This table holds 9 point defects in crystals that contain iron. The maximum atomic spin moment and density of states near the Fermi level shown for each were calculated with PBEsol in FLEUR MaX-R8.1.

| crystal | crystal structure | defect | max. spin moment of an atom (μB) | DOS within 0.4 eV of the Fermi level (states/eV per atom) |
|---|---|---|---|---|
| Fe2Co3Ni2Pt | Pmmm | 25% Mn | 3.066 | 0.99 |
| Fe3Co4 | I4mm | 25% Pd | 2.735 | 0.98 |
| FeNi3 | Cu3Au type | 25% Mo | 2.992 | 0.98 |
| InFeNi6 | P4/mmm | 16.7% Co | 2.776 | 0.98 |
| VFeRu2 | Heusler | 12.5% Ta | 2.970 | 0.93 |
| Fe2B | I4/mcm | 25% Ga | 1.963 | 0.83 |
| Fe3Co2Ni7 | Pmm2 | 14.3% Pt | 2.891 | 0.83 |
| Fe6Ge2B | P-62m | Fe-on-Ge antisite, cell of 27 atoms | 2.325 | 0.77 |
| NaFe4Sb12 | Im-3 | 25% Ni | 0.296 | 0.64 |

Of all entries, Fe2Co3Ni2Pt with 25% Mn has the largest maximum atomic spin moment, at 3.066 μB, and NaFe4Sb12 with 25% Ni the smallest, at 0.296 μB. On the whole, maximum atomic spin moment rises with density of states near the Fermi level in this table, though not in every case. Not every pair fits. The maximum atomic spin moment of Fe3Co4 with 25% Pd is smaller than that of VFeRu2 with 12.5% Ta (2.735 μB against 2.970 μB), although the density of states near the Fermi level of Fe3Co4 with 25% Pd is higher (0.98 states/eV per atom against 0.93 states/eV per atom). I split the table into the 4 crystals that contain nickel and the remaining ones. Their mean maximum atomic spin moments are 2.931 μB and 2.058 μB.